The table lists 17 elemental crystals with their density of states near the Fermi level and Fermi velocity. All values were calculated with PW91 in FLEUR MaX-R8.1. The calculations used structures already relaxed with a different method, PBE.

| crystal | structure | DOS within 0.2 eV of the Fermi level (states/eV per atom) | mean Fermi velocity (×10⁵ m/s) |
|---|---|---|---|
| Pd | P6_3/mmc | 2.27 | 2.2 |
| Ta | bcc | 1.37 | 5.9 |
| In | I4/mmm | 0.46 | 14.2 |
| Ag | bcc | 0.29 | 13.7 |
| Al | P6_3/mmc | 0.41 | 13.0 |
| Cu | I4/mmm | 0.32 | 10.7 |
| Rh | fcc | 1.37 | 5.9 |
| Zr | hcp | 1.04 | 2.9 |
| Cu | P6_3/mmc | 0.32 | 9.7 |
| Cu | bcc | 0.32 | 10.8 |
| In | R-3m | 0.42 | 14.5 |
| Bi | Pm-3m | 0.56 | 16.4 |
| Ti | fcc | 1.72 | 3.4 |
| Mo | bcc | 0.63 | 7.9 |
| Cd | hcp | 0.34 | 11.3 |
| Pd | fcc | 2.25 | 2.7 |
| Ru | hcp | 0.81 | 6.7 |

On the whole, a crystal with a higher density of states near the Fermi level has a lower Fermi velocity. This is a tendency, not a law. Bi is an exception. Its density of states near the Fermi level is higher than that of Cu (I4/mmm) (0.56 states/eV per atom against 0.32 states/eV per atom). Yet its Fermi velocity is higher: 16.4 ×10⁵ m/s against 10.7 ×10⁵ m/s. The same happens with In (I4/mmm) and Cu (P6_3/mmc). Of the two, In (I4/mmm) has the higher density of states near the Fermi level: 0.46 states/eV per atom as against 0.32 states/eV per atom. But the Fermi velocity of In (I4/mmm) is higher than that of Cu (P6_3/mmc), at 14.2 ×10⁵ m/s as against 9.7 ×10⁵ m/s. Take the averages. The 3 crystals that contain copper come to 0.32 states/eV per atom in density of states near the Fermi level, and the rest to 1.00 states/eV per atom. Pd (P6_3/mmc) has the highest density of states near the Fermi level in the table, at 2.27 states/eV per atom. Ag has the lowest density of states near the Fermi level, at 0.29 states/eV per atom.